## Crystals of three elements: volume per atom and formation energy

This table summarizes volume per atom and formation energy of 9 crystals of three elements, as computed at the optB86b-vdW level with VASP.

| crystal | volume per atom (Å³) | formation energy (eV/atom) |
|---|---|---|
| AlCu2Sn3 (Fmm2) | 19.467 | 0.014 |
| Th2BiN2 (I4/mmm) | 22.996 | -1.636 |
| SrGa2Au3 (P6/mmm) | 20.701 | -0.470 |
| LaIr3Pb2 (P6/mmm) | 21.298 | 0.025 |
| HfTiC2 (Cmmm) | 11.838 | -0.124 |
| W3Mo2C5 (P-6m2) | 10.427 | -0.233 |
| Fe3SnC (Pm-3m) | 11.078 | -0.049 |
| InNiCu2 (P4/mmm) | 13.544 | -0.021 |
| WSiC2 (P3m1) | 11.592 | 0.166 |

With 0.166 eV/atom, the formation energy of WSiC2 is the highest in the set. At the other end, Th2BiN2 has -1.636 eV/atom. The tabulated values show no consistent link between volume per atom and formation energy.